# Mean nearest-neighbour distance, band gap and surface energy across films with (11-20) faces that contain antimony, calculated values

The table below lists the mean nearest-neighbour distance, band gap and surface energy of 7 films with (11-20) faces that contain antimony, which I calculated with LDA in Quantum ESPRESSO.

| crystal | crystal structure | film | mean nearest-neighbour distance (Å) | band gap (eV) | surface energy (J/m²) |
|---|---|---|---|---|---|
| SbAs(11-20) | R3m | 4.0 Å | 2.6731 | 0.0 | 0.4 |
| AlInSbAs(11-20) | P3m1 | 8.5 Å | 2.5350 | 1.0 | 0.5 |
| GaInSbAs(11-20) | P3m1 | 6.4 Å | 2.5344 | 0.3 | 0.5 |
| LiZnSb(11-20) | P6_3mc | 8.7 Å | 2.6163 | 0.6 | 0.6 |
| PdSb(11-20) | NiAs type | 8.1 Å | 2.6397 | 0.0 | 1.0 |
| InNi4Sb(11-20) | P-6m2 | 6.3 Å | 2.4875 | 0.0 | 1.4 |
| ScNbCo2Sb2(11-20) | R3m | 6.3 Å | 2.4539 | 0.0 | 2.1 |

Sorting the table by mean nearest-neighbour distance puts most crystals in roughly the reverse order by surface energy, so a larger mean nearest-neighbour distance usually means a lower surface energy. Not every crystal fits. Compared with GaInSbAs(11-20), PdSb(11-20) has a larger mean nearest-neighbour distance (2.6397 Å versus 2.5344 Å) but a higher surface energy (1.0 J/m² versus 0.5 J/m²). The mean nearest-neighbour distance ranges from 2.4539 Å for ScNbCo2Sb2(11-20) to 2.6731 Å for SbAs(11-20).